A table of computed surface energy and mean nearest-neighbour distance for films that contain indium

We report the surface energy and mean nearest-neighbour distance of 19 films that contain indium. All values were computed with PET-MAD-S 1.6+D3(BJ) in UPET.

| crystal | crystal structure | film | surface energy (J/m²) | mean nearest-neighbour distance (Å) |
|---|---|---|---|---|
| InCuO2(10-10) | R-3m | 6.8 Å | 1.706 | 1.870 |
| AlInO3(10-10) | P6_3/mmc | 5.6 Å | 1.222 | 1.888 |
| Al2In2AsN3(010) | Cm | 8.8 Å | 1.065 | 1.993 |
| ScInCdO4(11-20) | R3m | 5.1 Å | 1.397 | 2.043 |
| ScInN2(010) | Pna2_1 | 10.6 Å | 1.821 | 2.077 |
| Sc3AlInN5(010) | Cm | 4.5 Å | 1.443 | 2.108 |
| InBSbP(11-20) | P3m1 | 3.9 Å | 0.675 | 2.116 |
| ScInPN(11-20) | R3m | 7.5 Å | 0.906 | 2.164 |
| Y2Sc2InN5(100) | C2/m | 14.3 Å | 3.520 | 2.174 |
| YSc2InN4(100) | I-4m2 | 4.6 Å | 1.332 | 2.187 |
| Sc2InN3(010) | Immm | 4.5 Å | 1.445 | 2.206 |
| CuInS2(110) | I-42d | 7.9 Å | 0.676 | 2.291 |
| AlInP2(11-20) | R3m | 8.0 Å | 0.940 | 2.380 |
| ZnInAsSe(11-20) | R3m | 12.5 Å | 0.598 | 2.468 |
| ZnIn2Se4(101) | I-42m | 5.1 Å | 0.486 | 2.509 |
| In5As2P3(11-20) | R3m | 8.4 Å | 0.770 | 2.549 |
| In2TeS(100) | Pmn2_1 | 6.3 Å | 0.669 | 2.601 |
| GaInSb2(11-20) | R3m | 6.8 Å | 0.620 | 2.681 |
| RbInBr4(010) | P2_1/c | 7.2 Å | 0.102 | 2.687 |

In most cases, the crystals with a higher surface energy have a smaller mean nearest-neighbour distance. Y2Sc2InN5(100) and AlInO3(10-10) form an exception. Y2Sc2InN5(100) leads in surface energy, with 3.520 J/m² against 1.222 J/m². Its mean nearest-neighbour distance is larger nonetheless, with 2.174 Å against 1.888 Å. Among these crystals, the mean nearest-neighbour distance is largest for RbInBr4(010) (2.687 Å). It is smallest for InCuO2(10-10) (1.870 Å). The surface energy barely separates InBSbP(11-20) (0.675 J/m²) from In2TeS(100) (0.669 J/m²). The mean nearest-neighbour distance does, with 2.116 Å against 2.601 Å.